**Computed mean nearest-neighbour distance and elastic constant C13 of crystals of space group P-6m2**

Using MACE with MACE-MPA-0, we calculated the mean nearest-neighbour distance and elastic constant C13 of 14 crystals of space group P-6m2. Here are the numbers. The mean atomic mass in the table comes straight from the formula, not from the calculations.

| crystal | mean nearest-neighbour distance (Å) | C13 (GPa) | mean atomic mass (u) |
|---|---|---|---|
| Ba3Te2Se | 3.462 | 17.7 | 124 |
| Ca4As2Se | 2.822 | 18.0 | 56 |
| Cu3Au3Sn2 | 2.778 | 89.4 | 127 |
| Ru6WMo | 2.699 | 212.1 | 111 |
| NdNiAuSi3 | 2.579 | 86.5 | 81 |
| YFeNi3Cu | 2.511 | 94.8 | 64 |
| TaMnFe4 | 2.473 | 89.1 | 77 |
| MnCo3 | 2.464 | 89.2 | 58 |
| Nb4ZnPbC2 | 2.393 | 91.3 | 84 |
| Li6SeC | 2.232 | 7.8 | 17 |
| Na2SnPbO4 | 2.188 | 19.3 | 54 |
| TaV3C4 | 2.028 | 125.5 | 48 |
| Y2MnCrO6 | 2.025 | 126.0 | 38 |
| Ga2CuSiN4 | 1.892 | 84.9 | 36 |

The elastic constant C13 is highest for Ru6WMo (212.1 GPa) and lowest for Li6SeC (7.8 GPa). Comparing the elastic constant C13 with the mean atomic mass across the table shows no clear pattern.